Table of density of states near the Fermi level and Fermi velocity: crystals with the Heusler structure

For 7 crystals with the Heusler structure we have calculated the density of states near the Fermi level and Fermi velocity with WC, and the runs were done in FLEUR. The results are tabulated below. These runs used structures relaxed previously with PBE. The mean atomic mass is not a calculated result. It follows directly from the formula.

| crystal | mean atomic mass (u) | DOS within 0.2 eV of the Fermi level (states/eV per atom) | mean Fermi velocity (×10⁵ m/s) |
|---|---|---|---|
| MnRh2Sn | 94.87 | 0.50 | 4.1 |
| ScZn2Ru | 69.20 | 1.09 | 3.3 |
| Mg2ZnPd | 55.10 | 0.31 | 11.1 |
| Mg2PdPt | 87.53 | 0.37 | 7.6 |
| TaZn2Ru | 103.19 | 0.43 | 4.9 |
| VFe2Sn | 70.34 | 1.07 | 1.4 |
| TiRe2Mo | 129.06 | 0.40 | 4.1 |

The highest density of states near the Fermi level in the table belongs to ScZn2Ru (1.09 states/eV per atom), and the lowest to Mg2ZnPd (0.31 states/eV per atom). There is a general tendency in the table for a higher density of states near the Fermi level to go with a lower Fermi velocity, although it does not hold for every pair. ScZn2Ru goes against this: its density of states near the Fermi level is higher than that of VFe2Sn (1.09 states/eV per atom against 1.07 states/eV per atom), yet its Fermi velocity is higher (3.3 ×10⁵ m/s against 1.4 ×10⁵ m/s).